## Crystals of space group Pmm2 compared by net spin moments per atom

The table below gives the calculated net spin moments per atom of 6 crystals of space group Pmm2, obtained with vdW-DF in SIESTA. The geometries used here come from an earlier relaxation with PBEsol. The mean atomic mass column is derived from the formula and is not a result of the runs. Whether each of these crystals can actually be made is not something these calculations show. Some exist only on paper.

| crystal | net moment per atom (μB) | mean atomic mass (u) |
|---|---|---|
| MnFe2Ni7Pd2 | 1.19 | 65.86 |
| Co5Ni3Ge4 | 0.00 | 63.44 |
| CoCu3 | 0.35 | 62.39 |
| MnFeNi3Pt3 | 1.22 | 109.01 |
| MnFeCo3Ni3 | 1.32 | 57.96 |
| MnFeNi3Pd3 | 1.20 | 75.77 |

At the top end, MnFeCo3Ni3 reaches a net spin moment per atom of 1.32 μB, and at the bottom end Co5Ni3Ge4 has 0.00 μB. Knowing the mean atomic mass of a crystal here says little about its net spin moment per atom. Averaged over the 3 crystals that contain cobalt, the net spin moment per atom is 0.56 μB. For the others it is 1.20 μB.